**Calculated density, bulk modulus and longitudinal speed of sound of crystals that contain tin**

I used UPET with PET-MAD-S 1.6 to calculate the density, bulk modulus and longitudinal speed of sound for 8 crystals that contain tin. The table gives the values I obtained. I added the mean atomic mass for comparison. It is taken from the formula and is not an output of the calculations.

\begin{tabular}{lrrrr}
\hline
crystal & density (g/cm³) & bulk modulus (GPa) & longitudinal speed of sound (km/s) & mean atomic mass (u) \\
\hline
Ba2SnAs2 (Cmc2\_1) & 5.42 & 34.92 & 3.3 & 109 \\
Cd2Sn2Sb3P (C2) & 5.52 & 45.49 & 3.6 & 107 \\
Si5Sn7 (Pm) & 4.77 & 53.70 & 4.4 & 81 \\
MgSnAsP (I2\_12\_12\_1) & 3.91 & 54.72 & 4.7 & 62 \\
Si4GeSn3 (Pm) & 4.35 & 61.42 & 4.9 & 68 \\
ScAuSn (half-Heusler) & 8.88 & 93.28 & 4.1 & 120 \\
TiSnC2 (P-4m2) & 5.41 & 147.16 & 6.5 & 48 \\
NbV5Sn2 (P-4m2) & 7.78 & 152.29 & 5.3 & 73 \\
\hline
\end{tabular}

In general I found that a higher longitudinal speed of sound goes together with a higher bulk modulus, but not in every case. For MgSnAsP and ScAuSn, the relation is reversed. The longitudinal speed of sound of MgSnAsP is higher (4.7 km/s against 4.1 km/s), but its bulk modulus is lower (54.72 GPa against 93.28 GPa). Of all the crystals in the table, NbV5Sn2 has the highest bulk modulus (152.29 GPa) and Ba2SnAs2 the lowest (34.92 GPa).